## Crystals of space group P4mm that contain nickel, calculated density, lattice parameter a and maximum atomic spin moment

All values in this table were calculated with PBEsol, using Quantum ESPRESSO. It covers the density, lattice parameter a and maximum atomic spin moment of 13 crystals of space group P4mm that contain nickel.

| crystal | density (g/cm³) | a (Å) | max. spin moment of an atom (μB) |
|---|---|---|---|
| Ni3Pd2Pt3 | 15.22 | 3.7991 | 0.850 |
| MnNi3Pt4 | 16.03 | 3.7637 | 3.380 |
| Mn2Ni3Pt3 | 14.21 | 3.7519 | 3.392 |
| Fe3Ni3Pt2 | 12.63 | 3.6215 | 2.899 |
| Co3Ni3Pt2 | 13.20 | 3.5995 | 1.865 |
| MnNi9PdPt | 10.79 | 3.5660 | 3.111 |
| FeCo3Ni3Pd | 9.64 | 3.5506 | 2.709 |
| MnFeCo3Ni3 | 9.07 | 3.4875 | 2.691 |
| Ti2Ta2NiRu5 | 11.89 | 3.1050 | 0.334 |
| TiAlCoNi | 6.53 | 2.9029 | 0.012 |
| Fe5Co6NiPt2 | 11.15 | 2.8026 | 2.764 |
| MnFeNiPt | 12.06 | 2.6772 | 3.307 |
| CrFeNiCu | 8.75 | 2.4226 | 2.333 |

- In most cases, the crystals with the higher density also showed the larger lattice parameter a.
- The trend did not hold for MnFeNiPt compared with FeCo3Ni3Pd. Although MnFeNiPt had the higher density (12.06 g/cm³ versus 9.64 g/cm³), its lattice parameter a (2.6772 Å) was smaller than that of FeCo3Ni3Pd (3.5506 Å).
- The mean lattice parameter a was 3.6386 Å among the 3 crystals that contain palladium and 3.2134 Å among the rest.